Table of volume per atom, elastic constant C13 and elastic constant C12 for crystals that contain palladium

The table lists volume per atom, elastic constant C13 and elastic constant C12 for 10 crystals that contain palladium, calculated with PET-OMat-S in UPET 0.3.1. Unlike the other columns, mean atomic mass follows directly from the formula.

```
crystal   structure  volume per atom (Å³)  C13 (GPa)  mean atomic mass (u)  C12 (GPa)
Fe3Co2Pd     P4/mmm                 12.28        152                  65.3     126.80
MnCo2Pd2        R3m                 13.36         94                  77.1      94.05
NiPdSiGe       Pmm2                 13.87        104                  66.5     131.12
CoPdPt         P3m1                 14.18        109                 120.1     139.13
CuAu3Pd        P3m1                 18.63         76                 152.2     141.95
AgPd2Sn       P-6m2                 19.97         81                 109.9     103.77
PdPtSn2       P-3m1                 20.79         79                 134.7      98.28
AgAuPdSn       P3m1                 21.49         66                 132.5      83.01
BaPd2Sb2     P4/mmm                 25.95         38                 118.7      36.95
PdPt3Bi8        R-3                 26.60         60                 197.0      53.98
```

Where the elastic constant C13 is higher, the volume per atom is usually smaller. CoPdPt and MnCo2Pd2 go against this: CoPdPt has the higher elastic constant C13 (109 GPa against 94 GPa), yet its volume per atom is larger, 14.18 Å³ against 13.36 Å³. Of all entries, Fe3Co2Pd reaches the highest elastic constant C13 (152 GPa), while BaPd2Sb2 has the lowest (38 GPa). Mean elastic constant C13: 118 GPa for the 3 entries that contain cobalt, 72 GPa for the rest.